## Notes on band gap and Debye temperature of crystals that contain phosphorus

The table below lists the band gap and Debye temperature of 6 crystals that contain phosphorus, which I calculated with revPBE+D3(BJ) in SIESTA 5.4.2.

```json
[
  {"crystal": "In3SbAsP", "structure": "Imm2", "band gap (eV)": 0.0, "elastic Debye temperature (K)": 227.77},
  {"crystal": "In4SbP3", "structure": "P-43m", "band gap (eV)": 0.2, "elastic Debye temperature (K)": 250.53},
  {"crystal": "In2AsP", "structure": "P-4m2", "band gap (eV)": 0.3, "elastic Debye temperature (K)": 258.17},
  {"crystal": "Ga3SbAsP", "structure": "Imm2", "band gap (eV)": 0.5, "elastic Debye temperature (K)": 326.43},
  {"crystal": "In4AsP3", "structure": "P-43m", "band gap (eV)": 0.6, "elastic Debye temperature (K)": 269.85},
  {"crystal": "InP", "structure": "zinc blende", "band gap (eV)": 0.9, "elastic Debye temperature (K)": 287.44}
]
```

Sorting by band gap roughly sorts by Debye temperature too, since larger band gaps tend to come with higher Debye temperatures. An exception is In4AsP3: its band gap is larger than that of Ga3SbAsP (0.6 eV against 0.5 eV), yet its Debye temperature is lower (269.85 K against 326.43 K). Ga3SbAsP has the highest Debye temperature in the table, 326.43 K, and In3SbAsP has the lowest Debye temperature, 227.77 K.